## Density of states near the Fermi level and surface energy for a set of films that contain magnesium

Each row of the table is one of 9 films that contain magnesium, and the columns give its density of states near the Fermi level and surface energy. The numbers were calculated in FLEUR with PBE.

```
crystal       crystal structure    film  DOS within 0.2 eV of the Fermi level (states/eV per atom)  surface energy (J/m²)
Mg2Zn(110)                 C2/c   8.6 Å                                                      0.477                    0.8
MgTiCu2(110)             P4/mmm   6.6 Å                                                      0.901                    1.4
Mg2Ag5(001)                C2/m  19.8 Å                                                      0.284                    1.0
MgAl2(010)                 Cmmm  18.9 Å                                                      0.409                    0.8
Li3Mg2(001)                C2/m   8.9 Å                                                      0.527                    0.7
LiMg2(0001)            P6_3/mmc  22.7 Å                                                      0.449                    0.7
Mg3Au(0001)            P6_3/mmc  12.9 Å                                                      0.338                    0.9
MgHgS2(110)              P4/mmm  16.3 Å                                                      0.202                    0.2
LiMg2Ag(110)            Heusler   7.1 Å                                                      0.531                    0.8
```

Of the crystals listed, MgTiCu2(110) has the highest density of states near the Fermi level (0.901 states/eV per atom) and MgHgS2(110) the lowest (0.202 states/eV per atom). Within this set, there is no clear link between surface energy and density of states near the Fermi level.